The table lists the mean nearest-neighbour distance and effective electron mass of 7 sheets that contain cadmium, calculated with PBE in VASP.

| crystal | mean nearest-neighbour distance (Å) | electron mass (mₑ) |
|---|---|---|
| ZnCdBr4 | 2.6901 | 0.35 |
| MgCdBr4 | 2.7310 | 0.39 |
| ZnCdCl4 | 2.5236 | 0.45 |
| CdHgBr4 | 2.8337 | 0.48 |
| CdI2 | 3.0365 | 0.50 |
| ZnCdF4 | 2.1156 | 0.56 |
| CdSnBr6 | 2.6815 | 1.50 |

For the crystals listed, the mean nearest-neighbour distance shows no clear dependence on the effective electron mass.